### Notes on crystals of space group Pm-3m: heat capacity at 300 K, longitudinal speed of sound and transverse speed of sound

The following 17 crystals of space group Pm-3m were calculated with PET-OMAD-S. The program was UPET 0.3.1. The table shows their heat capacity at 300 K, longitudinal speed of sound and transverse speed of sound.

<table>
<tr><th>crystal</th><th>isobaric heat capacity at 300 K (J/(K·mol of atoms))</th><th>longitudinal speed of sound (km/s)</th><th>transverse speed of sound (km/s)</th></tr>
<tr><td>Lu3TiH8</td><td>10.9</td><td>5.3</td><td>2.8</td></tr>
<tr><td>Ti3TaC4</td><td>17.7</td><td>8.0</td><td>4.8</td></tr>
<tr><td>TiGa3N4</td><td>20.4</td><td>8.0</td><td>4.7</td></tr>
<tr><td>ZrIn3N4</td><td>22.3</td><td>6.0</td><td>3.4</td></tr>
<tr><td>Ca3CdF8</td><td>22.9</td><td>6.0</td><td>3.1</td></tr>
<tr><td>SrCa3F8</td><td>22.9</td><td>6.2</td><td>3.4</td></tr>
<tr><td>Y4P3S</td><td>23.0</td><td>6.2</td><td>3.6</td></tr>
<tr><td>Mg8Si3Sn</td><td>23.3</td><td>6.3</td><td>3.8</td></tr>
<tr><td>SrCa3S4</td><td>23.8</td><td>6.0</td><td>3.6</td></tr>
<tr><td>Ca3PbS4</td><td>23.9</td><td>5.1</td><td>2.9</td></tr>
<tr><td>Ca3MgS4</td><td>24.0</td><td>6.6</td><td>4.0</td></tr>
<tr><td>Sr3BiN</td><td>24.3</td><td>4.3</td><td>2.7</td></tr>
<tr><td>La3InN</td><td>24.3</td><td>4.0</td><td>2.1</td></tr>
<tr><td>La4P3Te</td><td>24.4</td><td>4.3</td><td>1.9</td></tr>
<tr><td>Ba4TeS3</td><td>24.9</td><td>3.9</td><td>2.2</td></tr>
<tr><td>K8Se3S</td><td>25.4</td><td>3.6</td><td>1.9</td></tr>
<tr><td>SrPb3Te4</td><td>25.5</td><td>2.9</td><td>1.6</td></tr>
</table>

- The heat capacity at 300 K reaches its maximum for SrPb3Te4 and its minimum for Lu3TiH8. The two values are 25.5 J/(K·mol of atoms) and 10.9 J/(K·mol of atoms).
- On the whole, the longitudinal speed of sound is lower where the heat capacity at 300 K is higher. This is a tendency, not a law.
- Compare Ca3MgS4 and Lu3TiH8. The heat capacity at 300 K of Ca3MgS4 is higher, at 24.0 J/(K·mol of atoms) against 10.9 J/(K·mol of atoms). Yet its longitudinal speed of sound is higher: 6.6 km/s against 5.3 km/s.
- Another exception appears when Mg8Si3Sn is compared with ZrIn3N4. Mg8Si3Sn has a higher heat capacity at 300 K (23.3 J/(K·mol of atoms) against 22.3 J/(K·mol of atoms)). Its longitudinal speed of sound is still higher (6.3 km/s against 6.0 km/s).
- Of the crystals listed, 3 contain titanium. Their mean heat capacity at 300 K is 16.3 J/(K·mol of atoms). The mean for the remainder is 23.9 J/(K·mol of atoms).
- The crystals Ca3MgS4 and La3InN have almost equal heat capacity at 300 K (24.0 J/(K·mol of atoms) and 24.3 J/(K·mol of atoms)). Yet their longitudinal speed of sound is clearly different (6.6 km/s and 4.0 km/s).